Results for crystals of space group P4mm: minimum optical phonon frequency, elastic constant C44 and mean nearest-neighbour distance

For 7 crystals of space group P4mm, the minimum optical phonon frequency, elastic constant C44 and mean nearest-neighbour distance were calculated with PET-OMat-S using UPET 0.3.1, and the results are collected in the table below.

```
crystal      min. optical phonon at Γ (cm⁻¹)  C44 (GPa)  mean nearest-neighbour distance (Å)
CoCu2Ag3                                64.5       50.0                               2.6252
TaAlNiRu                               131.9       74.9                               2.6158
Ti2Al3NiRu4                             69.9       85.3                               2.5974
Ti5Al10Rh                               83.2       85.5                               2.7516
Ta3Cr3N4                                62.1       90.6                               2.0606
Fe3CoNiPt                               79.8      104.2                               2.5101
TaWMo2N2                               102.6      122.8                               2.1766
```

If the crystals are compared in pairs, the one with the higher elastic constant C44 usually has the smaller mean nearest-neighbour distance. Ti5Al10Rh and TaAlNiRu go against this tendency. The elastic constant C44 is higher for Ti5Al10Rh (85.5 GPa) than for TaAlNiRu (74.9 GPa), whereas the mean nearest-neighbour distance of Ti5Al10Rh, 2.7516 Å, is larger than that of TaAlNiRu, 2.6158 Å. Of the crystals in the table, TaWMo2N2 has the highest elastic constant C44 (122.8 GPa) and CoCu2Ag3 the lowest elastic constant C44 (50.0 GPa).